A table of substitution energy and change in volume per atom for point defects in crystals that contain sulfur

In the following table, 6 point defects in crystals that contain sulfur are compared by their substitution energy and change in volume per atom, each value calculated with PBE+D3(BJ) in VASP 6.6.1.

| crystal | crystal structure | defect | substitution energy (eV) | change in volume (%) |
|---|---|---|---|---|
| Mo4TeSe5S2 | P3m1 | Cl-doped, cell of 36 atoms | 1.1 | −0.1 |
| TaWSe2S2 | P3m1 | Sb-doped, cell of 36 atoms | 1.6 | 0.0 |
| HfS2 | CdI2 type | Br-doped, −3% biaxial strain in the (0001) plane, cell of 27 atoms | 0.2 | 1.2 |
| Zr2HfSe4S2 | P3m1 | As-doped, cell of 36 atoms | 2.1 | −1.6 |
| Sb2S3 | R-3m | I-doped, cell of 35 atoms | 0.4 | 4.3 |
| WMo3TeS7 | P3m1 | Sc-doped, cell of 36 atoms | −0.1 | 0.7 |

A tendency can be seen for the substitution energy to be lower in crystals whose change in volume per atom is larger. Against this trend, I-doped Sb2S3 has a larger change in volume per atom than Sc-doped WMo3TeS7 (4.3 % and 0.7 %), but a substitution energy that is higher, 0.4 eV as opposed to −0.1 eV. Of all the entries, As-doped Zr2HfSe4S2 reaches the highest substitution energy and Sc-doped WMo3TeS7 the lowest substitution energy, at 2.1 eV and −0.1 eV respectively. Only neutral defects are treated. For their energies, atoms are exchanged with the pure elements.